This table covers 12 crystals that contain arsenic. It shows effective hole mass and band gap. These were computed with PBEsol, using VASP. The structures used here come from an earlier relaxation with PBE. Unlike the other columns, the mean atomic mass is not computed. The formula gives it.

| crystal | structure | hole mass (mₑ) | mean atomic mass (u) | band gap (eV) |
|---|---|---|---|---|
| Al5Ga2As6P | Cm | 0.221 | 53.92 | 1.295 |
| Al5InAs5P | Cm | 0.223 | 54.61 | 1.372 |
| Al6As5P | Cm | 0.241 | 47.29 | 1.366 |
| Al4SbAsP2 | Cm | 0.246 | 45.82 | 0.724 |
| Al12SbAs9P2 | Pm | 0.249 | 49.24 | 1.171 |
| Al5AsP4 | R3m | 0.355 | 33.37 | 1.211 |
| Tl3AsSe2S | Cm | 0.440 | 125.44 | 0.843 |
| ScAlAs2 | R3m | 0.454 | 55.45 | 1.267 |
| InHgAsS3 | Cc | 0.574 | 81.09 | 0.826 |
| Na3AsS4 | P-42_1c | 1.019 | 34.02 | 1.431 |
| TaAg2AsO6 | R-3 | 1.842 | 56.76 | 1.281 |
| K2NaAlAsP | Ima2 | 2.284 | 39.01 | 1.162 |

Knowing the band gap of a crystal here does not help to guess its effective hole mass. K2NaAlAsP has the largest effective hole mass, at 2.284 mₑ. Al5Ga2As6P has the smallest, at 0.221 mₑ. Al12SbAs9P2 and K2NaAlAsP have nearly the same band gap: 1.171 eV and 1.162 eV. Their effective hole mass differs clearly: 0.249 mₑ against 2.284 mₑ.

With PBEsol, calculated band gaps are usually too small compared with measurement.